Listed below are the minimum direct gap and ionisation energy of 11 films that contain indium, as obtained from calculations at the LDA level with CP2K. The crystal structures used in these calculations had previously been relaxed with PBEsol.

| crystal | crystal structure | film | minimum direct gap (eV) | ionisation energy (eV) |
|---|---|---|---|---|
| AlIn4Sb2P3(11-20) | R3m | 4.3 Å | 1.71 | 5.40 |
| InTlS2(11-20) | R-3m | 3.8 Å | 1.62 | 5.94 |
| Al4InAs2P3(100) | Imm2 | 8.0 Å | 1.50 | 5.49 |
| AlIn2Sb2As(11-20) | P3m1 | 4.4 Å | 1.49 | 5.18 |
| AlInSbN(11-20) | P3m1 | 3.9 Å | 1.46 | 5.29 |
| AlInCu2O4(10-10) | P-3m1 | 8.0 Å | 0.91 | 5.28 |
| GaIn2As3(11-20) | P3m1 | 8.4 Å | 0.91 | 5.01 |
| AlIn2N3(100) | Cmc2_1 | 15.3 Å | 0.88 | 5.61 |
| Sc2InN3(001) | Immm | 9.6 Å | 0.68 | 4.15 |
| In2AsN(11-20) | R3m | 5.8 Å | 0.62 | 4.98 |
| GaIn3Te4(100) | I-42m | 8.3 Å | 0.55 | 5.12 |

In the majority of cases, the crystals of higher ionisation energy are also those of larger minimum direct gap. One departure from the trend concerns AlIn2N3(100) and AlIn2Sb2As(11-20). With 5.61 eV against 5.18 eV, AlIn2N3(100) has the higher ionisation energy, but its minimum direct gap (0.88 eV) is smaller than that of AlIn2Sb2As(11-20) (1.49 eV). AlIn2Sb2As(11-20) and GaIn3Te4(100) have nearly the same ionisation energy (5.18 eV and 5.12 eV), yet their minimum direct gap values differ clearly, at 1.49 eV against 0.55 eV.